# Mean nearest-neighbour distance and formation energy: results for crystals that contain niobium

This table holds mean nearest-neighbour distance and formation energy for 17 crystals that contain niobium. The calculations used LDA as implemented in the unnamed code. The column with mean atomic mass needs no calculation. The formula fixes it.

| crystal | structure | mean nearest-neighbour distance (Å) | formation energy (eV/atom) | mean atomic mass (u) |
|---|---|---|---|---|
| Nb4Te3 | R-3m | 2.7672 | 0.0519 | 108 |
| NbAl10W | P312 | 2.7339 | -0.2012 | 46 |
| Nb3Co2NiSi3 | P3m1 | 2.3495 | -0.4085 | 60 |
| NbW2MoSe4S4 | P-6m2 | 2.4624 | -0.8820 | 83 |
| TiNbW2Se4S4 | P-6m2 | 2.4669 | -0.9527 | 79 |
| NbN | P-62m | 2.0644 | -1.5202 | 53 |
| YNbPb2O6 | Fm-3m | 2.1736 | -2.5195 | 69 |
| NbO2 | Pa-3 | 2.0415 | -2.7092 | 42 |
| LiNbO2 | P6_3/mmc | 2.0843 | -2.7478 | 33 |
| NbVO4 | Cmmm | 1.9443 | -2.8074 | 35 |
| TaNb3O10 | Pm | 1.8424 | -2.8897 | 44 |
| Ti2NbWO8 | Pm | 1.9380 | -2.9737 | 42 |
| ZrNb3O8 | Cmmm | 2.0166 | -3.0495 | 41 |
| LaNb2AlO8 | C2 | 1.9065 | -3.1575 | 40 |
| SrNbO3 | R-3c | 2.1193 | -3.2324 | 46 |
| LaScTaNbO8 | C2 | 1.9513 | -3.4460 | 49 |
| LaYNb2O8 | C2 | 1.9554 | -3.4949 | 45 |

In formation energy, LaYNb2O8 sits at the bottom with -3.4949 eV/atom. Nb4Te3 sits at the top with 0.0519 eV/atom. A larger mean nearest-neighbour distance tends to go with a higher formation energy.

The trend fails for SrNbO3 and NbVO4. SrNbO3 has the larger mean nearest-neighbour distance of the two, 2.1193 Å against 1.9443 Å. Still, its formation energy is lower, at -3.2324 eV/atom against -2.8074 eV/atom. For the 11 crystals that contain oxygen, the formation energy averages -3.0025 eV/atom. The remaining crystals average -0.6521 eV/atom.